Point defects in crystals that contain aluminium and their maximum shift of a host atom and outward shift of the neighbours

Each row is one of 9 point defects in crystals that contain aluminium, and the columns give its maximum shift of a host atom and outward shift of the neighbours as calculated with GFN1-xTB using tblite 0.8.0.

```
crystal        crystal structure                                               defect  max. shift of a host atom (Å)  mean outward shift of neighbours (Å)
Al2AsP                      P3m1  Al vacancy (next to 3 As and 1 P), cell of 31 atoms                           0.11                                −0.094
Al5B2P7                     Imm2           Al vacancy (site 1 of 3), cell of 27 atoms                           0.61                                −0.304
Al2InAsP2                   Imm2                  As-on-In antisite, cell of 30 atoms                           0.51                                −0.143
Al2Ga3InAs4P2                 P1     P-on-As antisite (site 4 of 8), cell of 24 atoms                           0.06                                −0.043
AlP                  zinc blende                   P-on-Al antisite, cell of 32 atoms                           0.06                                 0.059
Al2In3AsP4                   R3m           Al vacancy (site 1 of 2), cell of 29 atoms                           2.08                                −0.671
Al3Ga2SbAs4                  R3m           As vacancy (site 2 of 4), cell of 29 atoms                           0.98                                −0.519
Al4SbAs2P                  P-42m                   As-on-P antisite, cell of 64 atoms                           0.06                                 0.056
AlGa6SbAs6                    Cm    Al-on-Ga antisite (site 1 of 6), cell of 28 atoms                           0.10                                −0.070
```

Compare the maximum shift of a host atom and outward shift of the neighbours columns: a larger maximum shift of a host atom tends to go with a smaller outward shift of the neighbours.